# Summary of band gaps across crystals that contain aluminium

Entries: 7 crystals that contain aluminium. Columns: band gaps, as calculated with PBE0@PBE in GPAW. Relaxation was done separately, with PBEsol, ahead of these calculations. Unlike the other columns, the mean atomic mass needs no calculation: the formula fixes it.

| crystal | structure | band gap (eV) | mean atomic mass (u) |
|---|---|---|---|
| AlGaIn4As4P2 | P1 | 1.83 | 76.5 |
| AlGa2As3 | P3m1 | 2.20 | 65.2 |
| Al4Sb3As | I-42m | 2.24 | 68.5 |
| AlGa7As5P3 | Cm | 2.45 | 61.4 |
| Y3Al3In2N8 | Cm | 3.03 | 43.1 |
| AlInO3 | P6_3/mmc | 4.73 | 38.0 |
| AlB3N4 | P-4m2 | 5.29 | 14.4 |

- The band gap tends to fall as the mean atomic mass rises, with some exceptions.
- Al4Sb3As and AlGa2As3 run against this: Al4Sb3As has the higher mean atomic mass (68.5 u against 65.2 u), yet its band gap is larger, 2.24 eV against 2.20 eV.
- Crystals that contain arsenic, 4 in all, show a mean band gap of 2.18 eV. For the others the mean is 4.35 eV.

Calculations like these leave open whether each crystal can be made. A few have never existed outside of paper.